Calculated electronic permittivity, longitudinal speed of sound and elastic constant C44 of crystals that contain silicon

Listed here are 9 crystals that contain silicon with their electronic permittivity, longitudinal speed of sound and elastic constant C44, calculated with PBE in VASP.

```
crystal,electronic relative permittivity,longitudinal speed of sound (km/s),C44 (GPa)
Si3N4 (I-43d),4.692,11.50,210.06
SiCO4 (F-43m),2.326,11.30,98.72
Si3N4 (P6_3/m),4.267,11.23,99.80
MgSiN2 (P3m1),4.750,9.28,59.84
TiSiC2 (R3m),13.100,8.80,29.81
YNbSi2O8 (I-4m2),4.504,8.33,85.01
ZnSiO3 (R32),3.921,7.85,77.69
LaNbSi2O8 (I-4m2),4.625,7.26,46.05
K2SiF6 (Fm-3m),1.856,3.54,9.62
```

Of all entries, Si3N4 (I-43d) has the highest elastic constant C44 (210.06 GPa). K2SiF6 has the lowest (9.62 GPa). Crystals with a higher longitudinal speed of sound mostly have a higher elastic constant C44 as well. MgSiN2 and YNbSi2O8 go against this tendency. The longitudinal speed of sound of MgSiN2 is higher (9.28 km/s against 8.33 km/s), yet its elastic constant C44 is lower (59.84 GPa against 85.01 GPa).